Below are the formation energy, shear modulus and Drude plasma energy of 10 crystals of the Cu3Au type that contain nickel. The calculations used PBE as implemented in VASP.

```
crystal  formation energy (eV/atom)  shear modulus (GPa)  Drude plasma energy (eV)
Ni3Si                       -0.4609                105.3                       1.8
FeNi3                       -0.0861                 96.5                       5.9
TiNi3                       -0.4718                 93.1                       2.5
Ni3Pt                       -0.0728                 91.1                       6.4
Ni3Rh                        0.0334                 91.0                       6.1
MnNi3                       -0.1172                 90.2                       5.1
NiPt3                       -0.0683                 83.1                       7.0
NiW3                         0.1826                 81.3                       6.7
GaNi3                       -0.2896                 76.5                       4.2
NiCu3                        0.0123                 50.8                       5.9
```

The formation energy is highest for NiW3, at 0.1826 eV/atom, and lowest for TiNi3, at -0.4718 eV/atom. There is a tendency for the formation energy to be higher when the Drude plasma energy is higher. Ni3Pt and NiCu3 go against this tendency. Ni3Pt has the higher Drude plasma energy (6.4 eV against 5.9 eV), yet its formation energy is lower: -0.0728 eV/atom against 0.0123 eV/atom.